### Minimum direct gap and density of crystals that contain zinc

The following table holds calculated values. It gives the minimum direct gap and density for 8 crystals that contain zinc. The calculations used PBE+D4 in CP2K.

<table>
<tr><th>crystal</th><th>structure</th><th>minimum direct gap (eV)</th><th>density (g/cm³)</th></tr>
<tr><td>ZnTe</td><td>R3m</td><td>1.3</td><td>5.594</td></tr>
<tr><td>Zn4Se3O</td><td>P-43m</td><td>0.3</td><td>5.397</td></tr>
<tr><td>ZnIn2Se4</td><td>I-42m</td><td>0.8</td><td>5.365</td></tr>
<tr><td>ZnO</td><td>P4_2/mnm</td><td>0.8</td><td>5.311</td></tr>
<tr><td>MgZn2O3</td><td>I-4m2</td><td>1.4</td><td>4.616</td></tr>
<tr><td>MgZnO2</td><td>P-4m2</td><td>1.8</td><td>4.133</td></tr>
<tr><td>MgZnO2</td><td>Cmmm</td><td>1.9</td><td>3.968</td></tr>
<tr><td>Mg5ZnS6</td><td>Cmmm</td><td>1.7</td><td>3.025</td></tr>
</table>

No crystal in the table has a density above that of ZnTe, which is 5.594 g/cm³. None has a density below that of Mg5ZnS6, which is 3.025 g/cm³. In most cases, the crystal with the larger minimum direct gap has the lower density. ZnTe and ZnIn2Se4 form an exception. ZnTe has the larger minimum direct gap of the two, with 1.3 eV against 0.8 eV. Its density, however, is higher, with 5.594 g/cm³ against 5.365 g/cm³. The mean density is 3.935 g/cm³ for the 4 crystals that contain magnesium. It is 5.417 g/cm³ for all other crystals.